Calculated formation energy and mean nearest-neighbour distance across crystals that contain yttrium

The table below lists formation energy and mean nearest-neighbour distance for 12 crystals that contain yttrium, all calculated with LDA in VASP.

```
crystal            formation energy (eV/atom)  mean nearest-neighbour distance (Å)
YCoO3 (R-3c)                           -2.699                               1.9420
Y2MnAlO6 (P4/mmm)                      -3.228                               1.9776
YAl3N4 (I4/mmm)                        -1.427                               2.0122
YScO3 (P3m1)                           -3.898                               2.1351
YScN2 (C2/m)                           -2.147                               2.2687
YHfN2 (R-3m)                           -2.224                               2.2742
Y2Sc3N5 (R-3m)                         -2.180                               2.2791
YScGa10Pt2 (Pmmm)                      -0.586                               2.6137
CaY2Se4 (spinel)                       -1.888                               2.7737
Y3Ga3In2 (P-6m2)                       -0.319                               3.0220
YMg4In (F-43m)                         -0.013                               3.0746
DyY (CsCl type)                         0.111                               3.3604
```

At one end of the formation energy range we find DyY with 0.111 eV/atom, and at the other end YScO3 with -3.898 eV/atom. The mean nearest-neighbour distance and the formation energy move in the same direction for most of these crystals, with a larger mean nearest-neighbour distance generally meaning a higher formation energy. The tendency does not hold for YHfN2 compared with YAl3N4. Although the mean nearest-neighbour distance of YHfN2 is larger, at 2.2742 Å against 2.0122 Å, its formation energy of -2.224 eV/atom is lower than the -1.427 eV/atom of YAl3N4. Y2MnAlO6 and YAl3N4 have nearly the same mean nearest-neighbour distance (1.9776 Å and 2.0122 Å), but clearly different formation energies: -3.228 eV/atom against -1.427 eV/atom. Averaged over the 3 crystals that contain oxygen, the formation energy is -3.275 eV/atom, compared with -1.186 eV/atom for the rest.